**Fermi velocity and density of states near the Fermi level of crystals of space group R-3m**

We calculated the Fermi velocity and density of states near the Fermi level of 9 crystals of space group R-3m at the PBEsol level with FLEUR. The values are listed in the table below. The structures employed here were taken from earlier relaxations performed with PBE.

```
crystal  mean Fermi velocity (×10⁵ m/s)  DOS within 0.2 eV of the Fermi level (states/eV per atom)
Cd2AsCl                           5.670                                                        0.2
CuAuO2                            3.272                                                        0.5
LaSm                              0.959                                                        5.0
MgCoO2                            1.268                                                        0.7
AlAgTe2                           5.223                                                        0.4
InHg                             11.908                                                        0.4
CaZrBi2                           5.475                                                        0.3
ZrHf                              4.426                                                        1.5
PdPt                              3.330                                                        1.9
```

The density of states near the Fermi level ranges from 0.2 states/eV per atom for Cd2AsCl to 5.0 states/eV per atom for LaSm. On the whole, the density of states near the Fermi level tends to be lower where the Fermi velocity is higher. ZrHf and CuAuO2 provide a counterexample. The Fermi velocity of ZrHf is higher (4.426 ×10⁵ m/s against 3.272 ×10⁵ m/s), but the density of states near the Fermi level of ZrHf is higher (1.5 states/eV per atom against 0.5 states/eV per atom).